## Maximum atomic spin moment and maximum gap near the Fermi level calculated for point defects in crystals that contain manganese

Using Quantum ESPRESSO 7.5 with PBEsol, we calculated the maximum atomic spin moment and maximum gap near the Fermi level of 10 point defects in crystals that contain manganese. The table summarizes the values.

| crystal | crystal structure | defect | max. spin moment of an atom (μB) | max. gap near the Fermi level (eV) |
|---|---|---|---|---|
| MnMoO4 | P2/c | W-doped, cell of 24 atoms | 3.7 | 0.498 |
| Ti2MnNiO6 | R3 | Hf-doped, cell of 40 atoms | 3.9 | 0.624 |
| SrMnSbF | P4/nmm | Zn-doped, cell of 32 atoms | 3.6 | 0.305 |
| MgMn3Te4 | P-4m2 | Mn vacancy (site 1 of 2), cell of 31 atoms | 4.1 | 0.729 |
| MnCdSe2 | C2/m | Mn-on-Cd antisite, cell of 32 atoms | 4.2 | 0.226 |
| MnNiF4 | Cmmm | Mn vacancy, cell of 23 atoms | 3.7 | 0.292 |
| MnF2 | P4_2/mnm | Cr-doped, cell of 24 atoms | 4.1 | 0.753 |
| Na2MnCl4 | Pbam | Na vacancy, cell of 27 atoms | 4.1 | 1.481 |
| LiMnRhO4 | Imma | Mn-on-Rh antisite, cell of 28 atoms | 2.3 | 0.443 |
| Ba3Mn2O8 | R-3m | W-doped, cell of 26 atoms | 1.7 | 1.403 |

The maximum gap near the Fermi level ranges from 0.226 eV for the Mn-on-Cd antisite in MnCdSe2 to 1.481 eV for the Na vacancy in Na2MnCl4. No consistent pattern links the maximum atomic spin moment to the maximum gap near the Fermi level here.